## Crystals of four elements compared by band gap on the k-point mesh and net spin moment per atom

We calculate the band gap on the k-point mesh and net spin moment per atom of 7 crystals of four elements. We use r2SCAN and run the calculations in VASP. The table below shows the results. All structures are first relaxed with PBE+U. Only then do we compute the values. Gaps under 0.1 eV are given as zero. The mean atomic mass is not a calculated result. It follows from the formula alone.

```
crystal,mean atomic mass (u),gap on the k-point mesh (eV),net moment per atom (μB)
Li2MnInF7 (Imma),29,1.8,0.00
CrSO4F (C2/c),24,2.5,0.00
K3CaNi2F9 (P4/mmm),30,2.6,0.00
NaLuNi2F8 (I422),39,2.3,0.33
Na2La2Cr3O10 (Immm),38,0.0,0.35
CaMnGeO5 (C2/c),31,1.0,0.38
MnCrP2O8 (P2_1/m),25,0.6,0.58
```

The table shows a trend. The band gap on the k-point mesh is usually smaller in crystals whose net spin moment per atom is larger. Li2MnInF7 has a net spin moment per atom of 0.00 μB and a band gap on the k-point mesh of 1.8 eV. NaLuNi2F8 has a larger net spin moment per atom, 0.33 μB. Its band gap on the k-point mesh, 2.3 eV, is nonetheless larger. This pair goes against the trend. Group the crystals. Those that contain fluorine (4 of them) average 0.08 μB in net spin moment per atom. The remaining ones average 0.44 μB.